## Computed band gaps for crystals that contain sulfur

Using LAK as implemented in VASP 6.6.1, we obtain the band gaps of 8 crystals that contain sulfur, shown in the table. Before these calculations, the crystal structures are relaxed with rev-vdW-DF2. The calculations do not produce the mean atomic mass, which follows from the chemical formula.

\begin{tabular}{lrr}
\hline
crystal & band gap (eV) & mean atomic mass (u) \\
\hline
WMoTe2S2 (P-6m2) & 0.00 & 99.9 \\
NbReSe3S (P3m1) & 0.00 & 91.3 \\
GeSnTeS (R3m) & 0.56 & 87.8 \\
WS2 (P6\_3/mmc) & 1.17 & 82.7 \\
TaWS4 (P-6m2) & 0.00 & 82.2 \\
ZrGeSn2Se4S4 (P3m1) & 0.25 & 70.4 \\
WS3 (P-42\_1m) & 0.98 & 70.0 \\
BaCSNCl (P2\_1/m) & 4.54 & 46.2 \\
\hline
\end{tabular}

A larger band gap largely goes together with a lower mean atomic mass, though not for every pair of crystals. The tendency does not hold for GeSnTeS and TaWS4. With a band gap of 0.56 eV, GeSnTeS exceeds TaWS4 (0.00 eV) in this respect, but its mean atomic mass of 87.8 u is higher than that of TaWS4, which is 82.2 u.